**Crystals of space group P3m1 compared by density and volume per atom**

Take 12 crystals of space group P3m1. Their density and volume per atom were worked out with r2SCAN+rVV10 in the unnamed plane-wave code, and that is what the table shows. We didn't calculate the mean atomic mass. You can read it off the chemical formula.

| crystal | density (g/cm³) | mean atomic mass (u) | volume per atom (Å³) |
|---|---|---|---|
| BiSbTe2 | 7.2 | 146.48 | 33.56 |
| WSnSe4 | 7.2 | 103.07 | 23.66 |
| In8TeSe6S | 5.4 | 97.00 | 29.90 |
| PtSnSeS3 | 6.2 | 81.49 | 21.86 |
| Al2In4As5P | 4.9 | 76.57 | 25.80 |
| GeSn3C2 | 6.2 | 75.46 | 20.08 |
| Al2GaSbAs2 | 4.4 | 65.88 | 24.71 |
| ScGeSb3S7 | 4.3 | 58.94 | 22.91 |
| Si3SnPbC3 | 5.8 | 55.77 | 15.99 |
| MgZnS2 | 3.1 | 38.45 | 20.92 |
| MgSiGe2O5 | 4.0 | 30.85 | 12.97 |
| InB5PN5 | 3.5 | 22.49 | 10.53 |

Averaged over the 4 crystals that contain tin, the density is 6.3 g/cm³. For the remaining ones it is 4.6 g/cm³. There is a tendency here: where the density is higher, the mean atomic mass is usually higher too. The tendency does not hold for every pair. GeSn3C2 has the higher density (6.2 g/cm³ against 5.4 g/cm³ for In8TeSe6S), yet its mean atomic mass of 75.46 u is lower than that of In8TeSe6S, at 97.00 u. The volume per atom explains it: 29.90 Å³ for In8TeSe6S against 20.08 Å³ for GeSn3C2. That outweighs the heavier atoms of In8TeSe6S, so In8TeSe6S ends up less dense.